## Summary of formation energy and mean nearest-neighbour distance in crystals that contain mercury

Below are formation energy and mean nearest-neighbour distance of 6 crystals that contain mercury, all computed with r2SCAN+SOC using the unnamed plane-wave code.

```
crystal,structure,formation energy (eV/atom),mean nearest-neighbour distance (Å)
BeCdHgSe3,P3m1,-0.55,2.4369
ZnHgSe2,Cm,-0.54,2.5100
Hg4SeS3,P3m1,-0.25,2.5715
HgCdSe2,Cm,-0.51,2.6581
Ta2HgMo,Heusler,0.24,2.8443
HgPb2Te2Se,P-3m1,-0.32,3.0785
```

With 0.24 eV/atom, Ta2HgMo tops the table in formation energy. At the bottom is BeCdHgSe3, with -0.55 eV/atom. Where the mean nearest-neighbour distance is larger, the formation energy is usually higher too. This does not hold for HgCdSe2 and Hg4SeS3. Although HgCdSe2 has the larger mean nearest-neighbour distance (2.6581 Å against 2.5715 Å), its formation energy of -0.51 eV/atom is lower than the -0.25 eV/atom of Hg4SeS3.